Computed distance to the site's neighbours, gap between filled and empty levels and change in volume per atom of point defects in crystals that contain zinc

We calculated distance to the site's neighbours, gap between filled and empty levels and change in volume per atom for 6 point defects in crystals that contain zinc with LDA in VASP 6.6.1, and the results are collected in the table below.

```json
[
  {"crystal": "MgZnO2", "crystal structure": "P-4m2", "defect": "Sb-doped, cell of 32 atoms", "mean distance to neighbours (Å)": 2.162, "gap between filled and empty levels (eV)": 0.00, "change in volume (%)": 3.855},
  {"crystal": "Mg2ZnO3", "crystal structure": "P2/m", "defect": "12.5% In", "mean distance to neighbours (Å)": 2.175, "gap between filled and empty levels (eV)": 0.00, "change in volume (%)": 2.819},
  {"crystal": "MgZnSi2O6", "crystal structure": "R3", "defect": "Ge-doped, cell of 40 atoms", "mean distance to neighbours (Å)": 1.884, "gap between filled and empty levels (eV)": 4.52, "change in volume (%)": 1.263},
  {"crystal": "Mg2Zn3O5", "crystal structure": "Cm", "defect": "Mn-doped, cell of 30 atoms", "mean distance to neighbours (Å)": 1.993, "gap between filled and empty levels (eV)": 0.06, "change in volume (%)": 0.542},
  {"crystal": "Zn4Si3GeN8", "crystal structure": "P-4", "defect": "Mg-doped, cell of 32 atoms", "mean distance to neighbours (Å)": 2.029, "gap between filled and empty levels (eV)": 3.21, "change in volume (%)": 0.481},
  {"crystal": "ZnAl2O4", "crystal structure": "spinel", "defect": "Mg-doped, cell of 28 atoms", "mean distance to neighbours (Å)": 1.929, "gap between filled and empty levels (eV)": 4.45, "change in volume (%)": 0.133}
]
```

Sorting by distance to the site's neighbours mostly sorts by gap between filled and empty levels in reverse: crystals with a larger distance to the site's neighbours generally show a smaller gap between filled and empty levels. The trend breaks for Mg-doped Zn4Si3GeN8 and Mn-doped Mg2Zn3O5. With 2.029 Å against 1.993 Å, the distance to the site's neighbours of Mg-doped Zn4Si3GeN8 is larger, while its gap between filled and empty levels of 3.21 eV is larger than the 0.06 eV of Mn-doped Mg2Zn3O5.